Calculations with PBEsol in the unnamed code gave the gap between filled and empty levels and distance to the site's neighbours of 8 zirconium-doped crystals that contain sulfur, which are listed here.

| crystal | crystal structure | defect | gap between filled and empty levels (eV) | mean distance to neighbours (Å) |
|---|---|---|---|---|
| Hf3Se2S4 | – | Zr-doped, sheet, cell of 27 atoms | 0.68 | 2.5722 |
| BaTiS4 | C2/c | Zr-doped, cell of 48 atoms | 1.29 | 2.5642 |
| Sn2SeS3 | – | Zr-doped, sheet, cell of 36 atoms | 0.64 | 2.6102 |
| In5AgSe4S4 | P-42m | Zr-doped, cell of 28 atoms | 0.00 | 2.4871 |
| BaLa2MnS5 | I4/mcm | Zr-doped, cell of 36 atoms | 0.00 | 2.7844 |
| TiS2 | I4_1/amd | Zr-doped, cell of 24 atoms | 0.00 | 2.5246 |
| Cu2ZnSnS4 | I-42m | Zr-doped, cell of 32 atoms | 0.26 | 2.4254 |
| BaLaAlS4 | P2_1/m | Zr-doped, cell of 28 atoms | 0.00 | 2.6533 |

The gap between filled and empty levels and the distance to the site's neighbours show no clear relation in this table.